## Table of point defects in crystals that contain oxygen with computed gap between filled and empty levels and maximum atomic spin moment

For 13 point defects in crystals that contain oxygen, we calculated gap between filled and empty levels and maximum atomic spin moment with PBE0 as implemented in the unnamed code, and the results are collected below. The structures used here had already been relaxed with r2SCAN.

```
crystal    crystal structure                        defect  gap between filled and empty levels (eV)  max. spin moment of an atom (μB)
Na2NiO2                 Immm    Cu-doped, cell of 35 atoms                                       3.9                               0.7
LuYTa2O8                  C2                       6.25% N                                       3.1                               0.6
B3BiO6                    C2    Sn-doped, cell of 40 atoms                                       2.7                               0.1
Ba3MoO6                 C2/m     P-doped, cell of 30 atoms                                       2.4                               0.5
PbSb2O6                P-31m     W-doped, cell of 54 atoms                                       2.1                               0.4
Lu4S5O                    C2                        20% As                                       1.6                               0.4
ScSbO4                   I-4    Cd-doped, cell of 48 atoms                                       1.5                               0.2
SiGeO4                    C2                      12.5% Al                                       1.4                               0.3
ScInSi2O7                 C2    Cd-doped, cell of 44 atoms                                       1.1                               0.2
Al2CoO4               spinel  Co vacancy, cell of 55 atoms                                       0.0                               2.9
InBO3                   R-3c  In vacancy, cell of 39 atoms                                       0.0                               0.2
Sr2ZrTiO6               I4/m  Sr vacancy, cell of 39 atoms                                       0.0                               0.1
WMoO6                   P4cc     N-doped, cell of 32 atoms                                       0.0                               0.6
```

Sorting the table by maximum atomic spin moment does not bring the gap between filled and empty levels into any clear order.